**The mean nearest-neighbour distance and Young's modulus of crystals that contain nitrogen**

Calculations with r2SCAN, carried out in the unnamed plane-wave code, give the mean nearest-neighbour distance and Young's modulus of the 12 crystals that contain nitrogen listed below.

```
crystal    structure  mean nearest-neighbour distance (Å)  Young's modulus (GPa)
Ga3AlN4           Pm                                1.916                 296.60
Sn3N4         P6_3/m                                2.030                 104.45
TaV2N3           R32                                2.100                 613.82
Ti3NbN4        Pm-3m                                2.142                 505.42
ScN         P6_3/mmc                                2.143                 196.75
TiNb2MoN4       P3m1                                2.182                 516.83
TaMo2N3          R32                                2.188                 501.49
Ga6P5N          P31m                                2.189                 154.65
HfWN2          P-6m2                                2.197                 513.40
TaW2N3         P-62m                                2.200                 504.03
PaN         wurtzite                                2.211                 113.34
Ta4NbN5        P-6m2                                2.223                 616.01
```

With 616.01 GPa, Ta4NbN5 shows the highest Young's modulus of the set, whereas Sn3N4, at 104.45 GPa, shows the lowest Young's modulus. Here, mean nearest-neighbour distance and Young's modulus vary without any clear connection between them. TiNb2MoN4 and Ga6P5N have nearly the same mean nearest-neighbour distance, 2.182 Å and 2.189 Å, but clearly different Young's modulus, 516.83 GPa and 154.65 GPa.